### Table of basal-plane Drude plasma energy and density for crystals that contain zirconium

For 8 crystals that contain zirconium, we report the basal-plane Drude plasma energy and density as obtained from calculations with r2SCAN, run in the unnamed code.

```
crystal           basal-plane Drude plasma energy (eV)  density (g/cm³)
ZrTi (P-6m2)                                      3.60             5.67
ZrTaV2Ge2 (P4mm)                                  3.85             9.02
ZrTa2C3 (P-3m1)                                   6.25            11.59
ZrHfRuN3 (P3m1)                                   4.65            10.35
Zr2GaSb3 (P-4m2)                                  4.58             7.56
Zr2VCN2 (P3m1)                                    4.51             6.77
ZrMoC (I4_1md)                                    2.80             7.44
ZrHf2CN2 (P3m1)                                   6.90            11.17
```

Of all entries, ZrHf2CN2 has the highest basal-plane Drude plasma energy, at 6.90 eV, while ZrMoC has the lowest basal-plane Drude plasma energy, at 2.80 eV. As a rule, though not without exceptions, the crystals whose density is higher are also those whose basal-plane Drude plasma energy is higher. An example that runs the other way is ZrTaV2Ge2, whose density of 9.02 g/cm³ is higher than the 7.56 g/cm³ of Zr2GaSb3, while its basal-plane Drude plasma energy, 3.85 eV, is lower than the 4.58 eV found for Zr2GaSb3.